# Change in volume per atom and distance to the site's neighbours across point defects in crystals that contain oxygen

The table lists change in volume per atom and distance to the site's neighbours for 9 point defects in crystals that contain oxygen. All values were calculated with r2SCAN in the unnamed plane-wave code.

\begin{tabular}{lrrrr}
\hline
crystal & crystal structure & defect & change in volume (\%) & mean distance to neighbours (Å) \\
\hline
CrReO4 & P-43m & 6.25\% N & -1.21 & 1.8279 \\
WO3 & P4/ncc & Ru-doped, cell of 32 atoms & -0.72 & 1.8536 \\
LiTi2O4 & Imm2 & H-doped, cell of 35 atoms & 0.19 & 2.0776 \\
MgO & wurtzite & 2.78\% N & 0.30 & 2.0484 \\
TiNiO3 & R-3 & 12.5\% Fe & 0.40 & 2.0820 \\
Mg2ZnO3 & P-3m1 & In-doped, cell of 54 atoms & 2.46 & 2.1910 \\
Ta2O5 & Pmmn & 10\% Si & 9.90 & 2.6088 \\
ScVO4 & I4\_1/a & Cd-doped, cell of 24 atoms & 11.73 & 2.3079 \\
LaGaO3 & R-3c & 16.7\% P & 26.01 & 2.5010 \\
\hline
\end{tabular}

At the top for change in volume per atom stands LaGaO3 with 16.7% P, with 26.01 %. At the bottom stands CrReO4 with 6.25% N, with −1.21 %. Distance to the site's neighbours and change in volume per atom go together, as a rule. A larger distance to the site's neighbours mostly comes with a larger change in volume per atom. H-doped LiTi2O4 breaks the tendency. With 2.0776 Å, its distance to the site's neighbours is larger than the 2.0484 Å of MgO with 2.78% N. Its change in volume per atom of 0.19 % is smaller than the 0.30 % of MgO with 2.78% N.